Below are ionisation energy, surface energy and minimum direct gap for 15 films that contain indium. All numbers come from our own r2SCAN calculations in VASP.

```
crystal,crystal structure,film,ionisation energy (eV),surface energy (J/m²),minimum direct gap (eV)
InAlN2(010),Pna2_1,13.3 Å,5.695,2.0,1.699
AlInP2(11-20),R3m,9.9 Å,5.649,0.8,1.635
Al2In2P3N(11-20),P3m1,3.8 Å,5.787,0.6,2.392
Al2Ga3InSb6(010),Cm,6.6 Å,4.931,0.6,0.593
Ga3In2As5(010),Cm,8.2 Å,5.176,0.6,1.395
AlGaIn4As6(010),Cm,12.6 Å,5.082,0.6,1.070
InAs(110),zinc blende,10.7 Å,5.093,0.6,0.949
Al2InSb3(100),Imm2,8.9 Å,5.014,0.6,1.215
In5P3N2(11-20),R3m,7.8 Å,5.377,0.6,0.927
InAlSb2(11-20),R3m,9.0 Å,4.983,0.5,1.300
GaInBiAs(11-20),R3m,11.0 Å,4.583,0.5,0.567
In2SbP(11-20),P3m1,6.7 Å,5.227,0.5,1.331
Al2InBi2As(010),Cm,8.9 Å,4.683,0.4,1.118
In5Sb2AsP2(010),Cm,4.4 Å,5.286,0.4,1.804
In2SbAs(11-20),P3m1,6.7 Å,5.209,0.4,1.366
```

The table shows the minimum direct gap mostly following the ionisation energy: higher ionisation energy, larger minimum direct gap. In5P3N2(11-20) and InAlSb2(11-20) do not fit the tendency. With the higher ionisation energy (5.377 eV against 4.983 eV), In5P3N2(11-20) still has the smaller minimum direct gap (0.927 eV against 1.300 eV).